**Crystals of space group I4/m that contain nitrogen, calculated longitudinal speed of sound and lattice parameter c**

This table holds calculated longitudinal speed of sound and lattice parameter c for 8 crystals of space group I4/m that contain nitrogen. The method was PET-OMAD-S, and the program was UPET 0.3.1.

| crystal | longitudinal speed of sound (km/s) | c (Å) |
|---|---|---|
| ZrTi4N5 | 8.6 | 4.29 |
| YAl4N5 | 9.7 | 4.42 |
| Sc4AlN5 | 9.9 | 4.42 |
| Sc4InN5 | 8.4 | 4.51 |
| ZrHf4N5 | 6.1 | 4.51 |
| Hf5CN4 | 5.9 | 4.51 |
| YIn4N5 | 6.0 | 4.76 |
| Y4HfN5 | 7.2 | 4.77 |

The longitudinal speed of sound is highest for Sc4AlN5 and lowest for Hf5CN4. The two values are 9.9 km/s and 5.9 km/s. A larger lattice parameter c usually goes with a lower longitudinal speed of sound in this table. Y4HfN5 goes against this. Its lattice parameter c is larger than that of Hf5CN4 (4.77 Å against 4.51 Å). Yet its longitudinal speed of sound is higher (7.2 km/s against 5.9 km/s). Among the 3 crystals that contain hafnium, the mean longitudinal speed of sound is 6.4 km/s. Among the others it is 8.5 km/s.